Below are minimum optical phonon frequency, volume per atom and maximum zone-centre phonon frequency without LO shift for 10 crystals that contain aluminium. The values were computed with MACE-MPA-0, using MACE 0.3.16. The mean atomic mass is not a calculated result. It follows from the formula.

```
crystal             mean atomic mass (u)  min. optical phonon at Γ (cm⁻¹)  volume per atom (Å³)  max. phonon at Γ, no LO shift (cm⁻¹)
NbAlO4 (Pnc2)                       30.6                           124.72                 10.51                                   830
Mn3Al2Co3N2 (Pmmm)                  42.4                           102.55                 10.68                                   576
La2AlFeO6 (I4/m)                    45.7                          -109.80                 11.81                                   584
TiAlCo2 (P4/mmm)                    48.2                           181.95                 12.45                                   367
Al2CoCu (P4mm)                      44.1                           145.13                 12.81                                   319
AlCu (Fd-3m)                        45.3                           110.67                 13.69                                   319
Ti3Al2Co2 (C2/m)                    45.1                            80.32                 14.28                                   326
ScNb3Al12 (P4mm)                    40.5                            80.35                 15.98                                   364
Al2Rh (P4/mmm)                      52.3                           146.92                 16.85                                   341
Sr2TaAlSe6 (C2/m)                   85.7                           -29.63                 25.51                                   240
```

Volume per atom and maximum zone-centre phonon frequency without LO shift tend to move in opposite directions: where volume per atom is larger, maximum zone-centre phonon frequency without LO shift is mostly lower. Compare ScNb3Al12 and Al2CoCu: volume per atom 15.98 Å³ against 12.81 Å³, maximum zone-centre phonon frequency without LO shift 364 cm⁻¹ against 319 cm⁻¹. Here the larger volume per atom comes with a maximum zone-centre phonon frequency without LO shift that is higher.

The volume per atom of Sr2TaAlSe6, 25.51 Å³, is the largest in the table. That of NbAlO4, 10.51 Å³, is the smallest. NbAlO4 and Mn3Al2Co3N2 have nearly the same volume per atom (10.51 Å³ and 10.68 Å³) but clearly different maximum zone-centre phonon frequencies without LO shift (830 cm⁻¹ and 576 cm⁻¹).

Negative entries in the table denote imaginary phonon frequencies. An imaginary frequency means the structure is not stable in this form. Whether each crystal can be synthesized is not established by these calculations, and some are known only on paper.